Here we look at 8 crystals of space group P-3m1. The table shows their lattice parameter a, formation energy and phonon-limited resistivity at 300 K. We calculated these values with r2SCAN, using the unnamed code.

```
crystal   a (Å)  formation energy (eV/atom)  resistivity from phonons at 300 K (μΩ cm)
Sc2HfN3    3.18                       -2.16                                         13
Sc2ZrN3    3.20                       -2.15                                         18
Sc2TiN3    3.10                       -2.12                                         24
Zr3CN2     3.28                       -1.69                                         16
Ti3CN2     3.01                       -1.67                                         17
Ti3MoSi2   4.42                       -0.60                                         54
Ti3MoGe2   4.48                       -0.54                                         65
Ti3Cu2Mo   4.37                       -0.09                                         44
```

Let us start with the phonon-limited resistivity at 300 K. Ti3MoGe2 has the highest phonon-limited resistivity at 300 K in the table, at 65 μΩ cm. Sc2HfN3 has the lowest, at 13 μΩ cm. A pattern appears when we sort by formation energy. As the formation energy becomes higher, the phonon-limited resistivity at 300 K mostly becomes higher. Some crystals may break the pattern.

Here is one exception. The formation energy of Zr3CN2 is -1.69 eV/atom, and that of Sc2ZrN3 is -2.15 eV/atom. So Zr3CN2 has the higher formation energy. But the phonon-limited resistivity at 300 K of Zr3CN2 is lower: 16 μΩ cm, compared with 18 μΩ cm for Sc2ZrN3. Here is one more case that does not follow the tendency. It concerns Ti3CN2 and Sc2TiN3. Ti3CN2 has a higher formation energy than Sc2TiN3 (-1.67 eV/atom and -2.12 eV/atom). But Ti3CN2 has a lower phonon-limited resistivity at 300 K (17 μΩ cm and 24 μΩ cm). Take the 3 crystals that contain molybdenum. Their phonon-limited resistivity at 300 K averages 54 μΩ cm. The other crystals average 18 μΩ cm.